This table holds the change in volume per atom and distance to the site's neighbours of 11 point defects in crystals that contain silver. All values were computed in UPET 0.3.1 at the PET-OMAD-S level.

```
crystal     crystal structure                                          defect  change in volume (%)  mean distance to neighbours (Å)
Ag5Pb2O6                P-31m                                          25% In                 -2.19                            2.186
AgSnSe2                  R-3m                                          25% Ti                 -1.88                            2.634
ScZrAgSe4                Imma                       N-doped, cell of 56 atoms                 -1.83                            2.113
Ag2O                     Cmme  25% N, +1.6% biaxial strain in the (110) plane                 -1.70                            2.000
Cu3Ag3Sn2                  Pm                                          25% In                 -0.60                            2.868
AlCd2AgTe4               Pmm2                      Bi-doped, cell of 32 atoms                  0.32                            2.758
AlAgAs2P2                  C2                      Se-doped, cell of 24 atoms                  0.54                            2.623
Li5AlAgSn                 R3m                      In-doped, cell of 32 atoms                  1.85                            3.034
CuAg5Sn2                   Pm                                          25% Pb                  2.01                            2.989
Al3CuAg2                 P3m1                      In-doped, cell of 24 atoms                  2.13                            2.873
Ag                        fcc                                        12.5% Ba                 17.48                            3.021
```

In most cases a crystal whose distance to the site's neighbours is larger than another's also has a change in volume per atom that is larger. One case against the tendency: Ag5Pb2O6 with 25% In has a distance to the site's neighbours of 2.186 Å and Ag2O with 25% N one of 2.000 Å, but the change in volume per atom of Ag5Pb2O6 with 25% In (-2.19 %) is smaller than that of Ag2O with 25% N (-1.70 %). Cu3Ag3Sn2 with 25% In and Se-doped AlAgAs2P2 likewise do not follow the pattern. Cu3Ag3Sn2 with 25% In has a larger distance to the site's neighbours than Se-doped AlAgAs2P2 (2.868 Å and 2.623 Å), while its change in volume per atom is smaller, at -0.60 % for Cu3Ag3Sn2 with 25% In and 0.54 % for Se-doped AlAgAs2P2. The distance to the site's neighbours is almost equal for In-doped Li5AlAgSn (3.034 Å) and Ag with 12.5% Ba (3.021 Å), but the change in volume per atom is 1.85 % for the first and 17.48 % for the second.